Calculated band gaps of crystals that contain caesium

The table lists the band gaps of 13 crystals that contain caesium, calculated with PBE0@PBE in GPAW 26.7.0. Geometries come from a separate, earlier relaxation with PBEsol. The mean atomic mass is independent of the calculations, being determined by the formula.

| crystal | structure | mean atomic mass (u) | band gap (eV) |
|---|---|---|---|
| CsKSiF6 | F-43m | 34.90 | 10.189 |
| CsSO2F | Pnma | 43.19 | 7.051 |
| CsNaF2 | R-3m | 48.47 | 8.642 |
| Cs3NbO8 | I-42m | 51.64 | 5.907 |
| CsKCl2 | R-3m | 60.73 | 7.112 |
| CsBiF4 | R-3m | 69.65 | 6.856 |
| CsRbPdC2 | P3m1 | 69.76 | 3.354 |
| Cs4ZnCl6 | Im-3m | 73.61 | 6.032 |
| Cs2SnPbCl6 | P4/m | 80.44 | 2.767 |
| Cs2GeSnBr6 | P4/m | 93.66 | 1.508 |
| Cs2TeI3Cl3 | R3m | 97.83 | 3.171 |
| CsBr | rock salt | 106.41 | 6.337 |
| Cs2GeSnI6 | P4/m | 121.86 | 1.299 |

Among these crystals, the band gap is largest for CsKSiF6 (10.189 eV) and smallest for Cs2GeSnI6 (1.299 eV). The band gap broadly decreases as the mean atomic mass increases across the table. The trend does not hold for CsBr relative to CsRbPdC2. The mean atomic mass is higher for CsBr (106.41 u) than for CsRbPdC2 (69.76 u), while the band gap is larger for CsBr (6.337 eV) than for CsRbPdC2 (3.354 eV). The same irregularity appears for CsBiF4 relative to Cs3NbO8: a higher mean atomic mass of 69.65 u, compared with 51.64 u, goes with a larger band gap of 6.856 eV, compared with 5.907 eV. A mean band gap of 1.858 eV is found for the 3 crystals that contain tin, compared with 6.465 eV for all others.